### Table of lattice parameter a and band gap for crystals of space group Pmn2_1

We calculate the lattice parameter a and band gap of 8 crystals of space group Pmn2_1. We use RPBE+D3 and run the calculations in VASP 6.6.1. The table below shows the results. Mean atomic mass is a property of the formula. It is not an output of the calculations.

```
crystal  mean atomic mass (u)  a (Å)  band gap (eV)
GaCuS2                  49.35   3.50           0.00
InAlSb2                 96.33   4.51           0.40
AlInAs2                 72.91   4.18           0.61
Al2PCl                  30.10   3.67           0.73
In2SeS                  85.17   4.09           0.99
InAlN2                  42.45   3.31           1.01
AlInP2                  50.94   4.02           1.55
GaInS2                  62.17   3.82           1.59
```

The mean atomic mass and the lattice parameter a tend to rise together. A higher mean atomic mass usually goes with a larger lattice parameter a. An exception is GaCuS2 against Al2PCl. Its mean atomic mass is higher (49.35 u against 30.10 u), yet its lattice parameter a is smaller (3.50 Å against 3.67 Å). InAlSb2 has the largest lattice parameter a in the table, at 4.51 Å. InAlN2 has the smallest, at 3.31 Å.

With RPBE+D3, band gaps usually come out smaller than measured values.